Density, volume per atom, formation energy and lattice parameter c computed for a set of crystals of space group Pbcn

For 7 crystals of space group Pbcn, the density, volume per atom, formation energy and lattice parameter c were calculated with MACE-MPA-0+D3(BJ) in MACE and are given in the table.

```
crystal,density (g/cm³),volume per atom (Å³),formation energy (eV/atom),c (Å)
SnS2,4.6,21.968,-0.374,6.33
In2O3,7.3,12.581,-1.788,5.66
SnO2,6.9,12.086,-1.926,5.26
Al2O3,4.0,8.376,-3.176,4.94
TiO2,4.3,10.362,-3.212,4.90
GeO2,6.2,9.400,-1.857,4.81
TaAlO4,7.4,10.172,-3.149,4.79
```

A larger lattice parameter c mostly goes with a larger volume per atom in this table. An exception appears when Al2O3 is compared with TaAlO4. With a lattice parameter c of 4.94 Å against 4.79 Å, Al2O3 has the larger lattice parameter c, while its volume per atom (8.376 Å³) is smaller than that of TaAlO4 (10.172 Å³). The values of volume per atom span from 21.968 Å³ for SnS2 down to 8.376 Å³ for Al2O3.